Crystals that contain selenium: band gap and effective electron mass

For 10 crystals that contain selenium, the band gap and effective electron mass given here were computed with PW91, using SIESTA. Structural relaxation was done separately, with r2SCAN, prior to the calculations reported here. No calculation lies behind the mean atomic mass, which is determined by the composition given in the formula.

| crystal | structure | band gap (eV) | mean atomic mass (u) | electron mass (mₑ) |
|---|---|---|---|---|
| Cs2CdSe2O6 | R-3m | 3.664 | 57 | 0.61 |
| Na2CdSe2O6 | R-3m | 3.660 | 37 | 0.61 |
| MgZn4HgSe2S4 | Cm | 1.211 | 64 | 0.15 |
| Rb2CdSe2O6 | R-3m | 3.777 | 49 | 0.62 |
| Tl2CdSe2O6 | R-3m | 3.018 | 70 | 0.85 |
| K2CdSe2O6 | R-3m | 3.788 | 40 | 0.62 |
| Mg4ZnHgSe2S4 | Cm | 1.724 | 54 | 0.21 |
| Mg3Zn2HgSe2S4 | Cm | 1.501 | 58 | 0.19 |
| Mg5HgSe2S4 | Cm | 1.805 | 51 | 0.22 |
| ZnCd7Se8 | P3m1 | 0.718 | 93 | 0.07 |

There is a broad tendency for the band gap to follow the effective electron mass, so that a larger effective electron mass mostly comes with a larger band gap. Compare Tl2CdSe2O6 with Cs2CdSe2O6. The former has the larger effective electron mass, 0.85 mₑ against 0.61 mₑ, but its band gap is smaller, 3.018 eV against 3.664 eV. Replacing one element by the next one down its group does not change the band gap in a single direction: Na2CdSe2O6 3.660 eV, K2CdSe2O6 3.788 eV, Rb2CdSe2O6 3.777 eV, Cs2CdSe2O6 3.664 eV.

PW91 typically underestimates band gaps compared with measurement. Whether every one of these crystals can be synthesised is not something these calculations reveal, and some are known only as hypothetical structures.